### Volume per atom, elastic constant C13 and elastic constant C44 in crystals of space group R3m that contain arsenic

For 13 crystals of space group R3m that contain arsenic, the table gives the volume per atom, elastic constant C13 and elastic constant C44 as calculated with PET-OMAD-S in UPET.

```
crystal     volume per atom (Å³)  C13 (GPa)  C44 (GPa)
Al2B2Sb3As                 21.91       44.9      25.39
Al5As2P3                   21.40       41.8      34.56
Al3InAs4                   24.16       34.9      27.74
Al7SbAs6                   23.71       34.1      30.92
In4BSb4As                  29.81       32.8      19.46
GaInAs2                    25.52       31.4      25.12
Ga2In5As7                  26.71       31.1      22.97
Ga5Sb2As2P                 24.39       31.1      29.73
GaTlAsP                    24.90       30.0      25.07
Bi4SbAs3                   28.83       28.9      25.32
AlInBiAs                   29.96       27.9      18.28
In7Sb5As2                  32.74       26.9      18.36
BaSrAsI                    37.44       16.8      15.37
```

- Of all entries, BaSrAsI shows the largest volume per atom (37.44 Å³), while Al5As2P3 shows the smallest volume per atom (21.40 Å³).
- Where the elastic constant C44 is higher, the volume per atom tends to be smaller.
- The tendency fails for Ga5Sb2As2P against Al2B2Sb3As: the elastic constant C44 of Ga5Sb2As2P is higher (29.73 GPa versus 25.39 GPa), and still its volume per atom is larger (24.39 Å³ versus 21.91 Å³).
- We find a further counterexample in Bi4SbAs3 and GaTlAsP. The elastic constant C44 of Bi4SbAs3 is higher (25.32 GPa compared with 25.07 GPa), but the volume per atom of Bi4SbAs3 is larger than that of GaTlAsP, at 28.83 Å³ against 24.90 Å³.
- With an elastic constant C44 of 25.39 GPa for Al2B2Sb3As and 25.32 GPa for Bi4SbAs3, the two are close. Their volume per atom is not: 21.91 Å³ and 28.83 Å³.
- The mean volume per atom comes to 24.23 Å³ for the 5 crystals that contain aluminium, against 28.79 Å³ for the rest.